All 7 films that contain silicon in the table were run through SevenNet 0.13.0 with SevenNet-l3i5 to obtain their surface energy and mean nearest-neighbour distance.

```
crystal,crystal structure,film,surface energy (J/m²),mean nearest-neighbour distance (Å)
CoIrSi2(010),Pmc2_1,18.6 Å,2.269,2.31
FeCo2Si(110),Heusler,3.9 Å,2.002,2.40
Zr2Si(101),I4/mcm,8.2 Å,1.703,2.70
YRu2Si2(100),I4/mmm,6.2 Å,2.157,2.47
YVSi2(010),Pmc2_1,16.1 Å,1.339,2.55
WMoSi4(010),Cmmm,7.8 Å,1.753,2.65
SnSiO4(010),Cmmm,9.8 Å,1.220,1.86
```

No clear relation between surface energy and mean nearest-neighbour distance shows up in this table. Looking down the surface energy column, the values run from 1.220 J/m² for SnSiO4(010) to 2.269 J/m² for CoIrSi2(010).